Each row gives one of 9 carbon vacancies. The columns hold the outward shift of the neighbours, maximum shift of a host atom and defect formation energy, as calculated with PET-MAD-S 1.6 in UPET.

```
crystal  crystal structure                                               defect  mean outward shift of neighbours (Å)  max. shift of a host atom (Å)  defect formation energy (eV)
YC2                 I4/mmm                          C vacancy, cell of 23 atoms                                 −0.42                           0.42                          0.75
Ta8C5                 R-3m            C vacancy (site 3 of 3), cell of 25 atoms                                  0.01                           0.04                         −0.24
Ta2NbC3              P-3m1  C vacancy (next to 3 Nb and 3 Ta), cell of 23 atoms                                  0.03                           0.06                          0.52
TaC                WC type                          C vacancy, cell of 35 atoms                                  0.04                           0.08                          0.56
Ti3WC4                R-3m   C vacancy (next to 3 Ti and 3 W), cell of 31 atoms                                  0.05                           0.05                          0.10
ZrTa3C4              Pm-3m  C vacancy (next to 4 Ta and 2 Zr), cell of 31 atoms                                  0.07                           0.12                          0.95
Ti3CN2                Immm                          C vacancy, cell of 29 atoms                                  0.08                           0.09                          1.09
Zr3HfC4              Pm-3m  C vacancy (next to 2 Hf and 4 Zr), cell of 31 atoms                                  0.11                           0.13                          1.16
Si4PbC5                R3m            C vacancy (site 2 of 5), cell of 29 atoms                                  0.12                           0.26                          2.50
```

The maximum shift of a host atom ranges from 0.04 Å for the C vacancy in Ta8C5 to 0.42 Å for the C vacancy in YC2. In this table, the maximum shift of a host atom tends to be larger where the defect formation energy is higher. The C vacancy in Ti3CN2 has a higher defect formation energy than the C vacancy in YC2, at 1.09 eV against 0.75 eV. Yet its maximum shift of a host atom is smaller, at 0.09 Å against 0.42 Å. Averaged over the 4 crystals that contain tantalum, the maximum shift of a host atom is 0.07 Å. Averaged over all others, it is 0.19 Å.